This table holds 14 crystals of two elements. Each row gives the Poisson's ratio, elastic constant C12 and Debye temperature, calculated with LDA in CP2K 2026.2.

\begin{tabular}{lrrr}
\hline
crystal & Poisson's ratio & C12 (GPa) & elastic Debye temperature (K) \\
\hline
GeC (zinc blende) & 0.17 & 117.23 & 762.0 \\
Si5C3 (P-43m) & 0.20 & 108.77 & 933.8 \\
SiO2 (rutile) & 0.21 & 211.12 & 1196.7 \\
InAs (zinc blende) & 0.30 & 47.53 & 242.2 \\
ZnO (wurtzite) & 0.38 & 135.79 & 390.2 \\
GaSb (zinc blende) & 0.24 & 39.27 & 267.6 \\
AlNi (CsCl type) & 0.31 & 164.00 & 536.4 \\
YBi (rock salt) & 0.26 & 16.33 & 224.3 \\
Ge3Sn (P-4m2) & 0.22 & 21.78 & 311.8 \\
Si5Sn3 (P-4m2) & 0.23 & 27.21 & 378.6 \\
HgTe (zinc blende) & 0.36 & 41.09 & 139.3 \\
Cu3N (ReO3 type) & 0.36 & 64.39 & 368.6 \\
GeSe (R3m) & 0.23 & 30.04 & 295.6 \\
ScCd (CsCl type) & 0.31 & 75.04 & 292.7 \\
\hline
\end{tabular}

The table shows a trend. The elastic constant C12 is usually higher in crystals whose Debye temperature is higher. An exception is Ge3Sn against InAs: Ge3Sn has the higher Debye temperature of the two (311.8 K against 242.2 K), yet its elastic constant C12 of 21.78 GPa is lower than that of InAs (47.53 GPa). YBi shows the lowest elastic constant C12, 16.33 GPa. SiO2 shows the highest, 211.12 GPa.